## Crystals of space group P321 that contain oxygen and their calculated band gaps

For 7 crystals of space group P321 that contain oxygen, the table gives the band gaps. These are calculated values, obtained with HSE06 in VASP. The atomic positions and cell shapes come from an earlier relaxation with PBEsol. The mean atomic mass is fixed by the composition, so it is given here without any calculation.

| crystal | mean atomic mass (u) | band gap (eV) |
|---|---|---|
| Si3GeO8 | 24 | 5.8 |
| CaH12I2O6 | 19 | 4.5 |
| CaH12Cl2O6 | 10 | 6.7 |
| SnSiO4 | 35 | 4.1 |
| CaH12Br2O6 | 15 | 5.6 |
| TiSiO4 | 23 | 5.3 |
| Mg4Ta2O9 | 40 | 2.5 |

The band gap is largest for CaH12Cl2O6, at 6.7 eV, and smallest for Mg4Ta2O9, at 2.5 eV. On the whole, the band gap is smaller where the mean atomic mass is higher, although this is a tendency and not a strict rule. One exception: Si3GeO8 has a higher mean atomic mass than CaH12I2O6 (24 u against 19 u), while its band gap is larger (5.8 eV against 4.5 eV). Consider the series CaH12Cl2O6 6.7 eV, CaH12Br2O6 5.6 eV, CaH12I2O6 4.5 eV. Here one element is replaced by the next one down its group, and each time the band gap decreases. Splitting the table in two, we find a mean band gap of 5.6 eV for the 3 crystals that contain calcium and of 4.4 eV for the rest.

It should be remembered that not all of these crystals are known to be makeable. Calculations of this kind cannot settle that, and some exist only on paper.